# Computed values: net spin moment per atom and volume per atom of crystals of space group Cmmm

This table holds calculated net spin moment per atom and volume per atom for 10 crystals of space group Cmmm. The method was PBE, run in Quantum ESPRESSO 7.5. The mean atomic mass is not a calculated result. It follows from the formula.

| crystal | mean atomic mass (u) | net moment per atom (μB) | volume per atom (Å³) |
|---|---|---|---|
| Ti8BiO7 | 44 | 0.04 | 12.581 |
| CoCu | 61 | 0.84 | 11.496 |
| MnPbO4 | 54 | 0.50 | 12.027 |
| Mn2Ni2N | 48 | 1.25 | 10.698 |
| Fe3Co2NiSn6 | 88 | 0.51 | 17.759 |
| CrGeO4 | 31 | 0.33 | 9.778 |
| TaV4RuO12 | 38 | 0.17 | 10.411 |
| TaV4FeO12 | 35 | 0.39 | 10.383 |
| RuPbS4 | 73 | 0.00 | 22.694 |
| NbV3O8 | 31 | 0.33 | 10.505 |

RuPbS4 has the largest volume per atom in the table, at 22.694 Å³. CrGeO4 has the smallest, at 9.778 Å³. Where the volume per atom is larger, the mean atomic mass is mostly higher too. Ti8BiO7 is an exception. Its volume per atom is larger than that of CoCu, 12.581 Å³ against 11.496 Å³. Yet its mean atomic mass is lower, 44 u against 61 u. The mean volume per atom is 10.947 Å³ for the 6 crystals that contain oxygen. It is 15.662 Å³ for the remaining ones.

The calculations cover crystals that may not all be makeable. Some exist only on paper.